Crystals of the WC type, lattice parameter a, density of states near the Fermi level and Fermi velocity from calculation

The table lists the lattice parameter a, density of states near the Fermi level and Fermi velocity of 10 crystals of the WC type, calculated with r2SCAN in the unnamed plane-wave code. The mean atomic mass column is obtained from composition alone, not from the calculations.

```json
[
  {"crystal": "PtIr", "mean atomic mass (u)": 193.7, "a (Å)": 2.75, "DOS within 0.2 eV of the Fermi level (states/eV per atom)": 1.7, "mean Fermi velocity (×10⁵ m/s)": 3.42},
  {"crystal": "AgIr", "mean atomic mass (u)": 150.0, "a (Å)": 2.73, "DOS within 0.2 eV of the Fermi level (states/eV per atom)": 1.0, "mean Fermi velocity (×10⁵ m/s)": 3.47},
  {"crystal": "InPd", "mean atomic mass (u)": 110.6, "a (Å)": 3.20, "DOS within 0.2 eV of the Fermi level (states/eV per atom)": 0.4, "mean Fermi velocity (×10⁵ m/s)": 8.13},
  {"crystal": "CdPd", "mean atomic mass (u)": 109.4, "a (Å)": 3.02, "DOS within 0.2 eV of the Fermi level (states/eV per atom)": 0.4, "mean Fermi velocity (×10⁵ m/s)": 8.65},
  {"crystal": "RuMo", "mean atomic mass (u)": 98.5, "a (Å)": 2.75, "DOS within 0.2 eV of the Fermi level (states/eV per atom)": 0.8, "mean Fermi velocity (×10⁵ m/s)": 5.30},
  {"crystal": "InP", "mean atomic mass (u)": 72.9, "a (Å)": 3.83, "DOS within 0.2 eV of the Fermi level (states/eV per atom)": 0.4, "mean Fermi velocity (×10⁵ m/s)": 8.79},
  {"crystal": "AlSn", "mean atomic mass (u)": 72.8, "a (Å)": 4.25, "DOS within 0.2 eV of the Fermi level (states/eV per atom)": 0.4, "mean Fermi velocity (×10⁵ m/s)": 13.21},
  {"crystal": "AlRh", "mean atomic mass (u)": 64.9, "a (Å)": 2.90, "DOS within 0.2 eV of the Fermi level (states/eV per atom)": 0.7, "mean Fermi velocity (×10⁵ m/s)": 5.35},
  {"crystal": "MnCo", "mean atomic mass (u)": 56.9, "a (Å)": 2.44, "DOS within 0.2 eV of the Fermi level (states/eV per atom)": 1.3, "mean Fermi velocity (×10⁵ m/s)": 3.22},
  {"crystal": "MoB", "mean atomic mass (u)": 53.4, "a (Å)": 2.97, "DOS within 0.2 eV of the Fermi level (states/eV per atom)": 0.9, "mean Fermi velocity (×10⁵ m/s)": 4.23}
]
```

Among the listed crystals, lattice parameter a is largest for AlSn (4.25 Å) and smallest for MnCo (2.44 Å). In most cases the lattice parameter a is larger where the Fermi velocity is higher.

AgIr deviates from this trend: its Fermi velocity (3.47 ×10⁵ m/s) exceeds that of PtIr (3.42 ×10⁵ m/s), yet its lattice parameter a (2.73 Å) is smaller than that of PtIr (2.75 Å). For CdPd and InP, Fermi velocity agrees closely (8.65 ×10⁵ m/s against 8.79 ×10⁵ m/s), but lattice parameter a does not (3.02 Å against 3.83 Å).